The table lists the volume per atom and density of 8 crystals that contain gallium, calculated with MACE-MPA-0+D3(BJ) in MACE. We take the mean atomic mass from the formula, not from the calculations.

| crystal | structure | volume per atom (Å³) | mean atomic mass (u) | density (g/cm³) |
|---|---|---|---|---|
| GaIn5Sb3AsP2 | Pm | 29.62 | 95.5 | 5.4 |
| GaInSe2 | R3m | 27.09 | 85.6 | 5.2 |
| Y2GaInN4 | R3m | 12.78 | 52.3 | 6.8 |
| Sc2AlGa3PN5 | P3 | 13.10 | 35.6 | 4.5 |
| Ga2SbP | P-4m2 | 24.07 | 73.0 | 5.0 |
| Ga5InN6 | R3 | 12.01 | 45.6 | 6.3 |
| GaIn3AsP3 | Imm2 | 25.08 | 72.8 | 4.8 |
| ScZn2Ga3O8 | R-3m | 11.00 | 36.6 | 5.5 |

The volume per atom ranges from 11.00 Å³ for ScZn2Ga3O8 to 29.62 Å³ for GaIn5Sb3AsP2. Ranking the crystals by mean atomic mass and by volume per atom gives broadly similar orders, with a higher mean atomic mass usually meaning a larger volume per atom. Ga5InN6 departs from this tendency: its mean atomic mass is higher than that of Sc2AlGa3PN5 (45.6 u against 35.6 u), yet its volume per atom is smaller (12.01 Å³ against 13.10 Å³).

Calculations of this kind do not show whether all of these crystals can be made, and some of them exist only on paper.